Calculated density of states near the Fermi level and net spin moment per atom for crystals of space group Fm-3m

Using VASP at the AM05 level, we have calculated the density of states near the Fermi level and net spin moment per atom of 6 crystals of space group Fm-3m, and the table below sets them side by side. All crystal structures had first been relaxed with PBEsol, and the calculations were then carried out on those structures. Only the mean atomic mass stands apart from the calculated values, because it is determined by the formula.

| crystal | DOS within 0.2 eV of the Fermi level (states/eV per atom) | mean atomic mass (u) | net moment per atom (μB) |
|---|---|---|---|
| Ba2NiMoSe6 | 0.87 | 90.31 | 0.07 |
| K3CoF6 | 0.76 | 29.02 | 0.40 |
| V2SnPbO6 | 0.35 | 52.38 | 0.06 |
| Ni7Pd | 1.66 | 64.66 | 0.60 |
| Ni7Cu | 1.43 | 59.30 | 0.48 |
| Fe2SnPbO6 | 0.41 | 53.36 | 0.66 |

The density of states near the Fermi level ranges from 0.35 states/eV per atom for V2SnPbO6 up to 1.66 states/eV per atom for Ni7Pd. In most cases, a crystal with a higher density of states near the Fermi level also has a higher mean atomic mass, though this should be read as a tendency rather than a strict rule.

K3CoF6 is one case that doesn't fit. Its density of states near the Fermi level of 0.76 states/eV per atom is higher than the 0.35 states/eV per atom of V2SnPbO6. Its mean atomic mass of 29.02 u is lower than the 52.38 u of V2SnPbO6. For the 3 crystals that contain nickel, the mean density of states near the Fermi level is 1.32 states/eV per atom, and for all the others it is 0.51 states/eV per atom.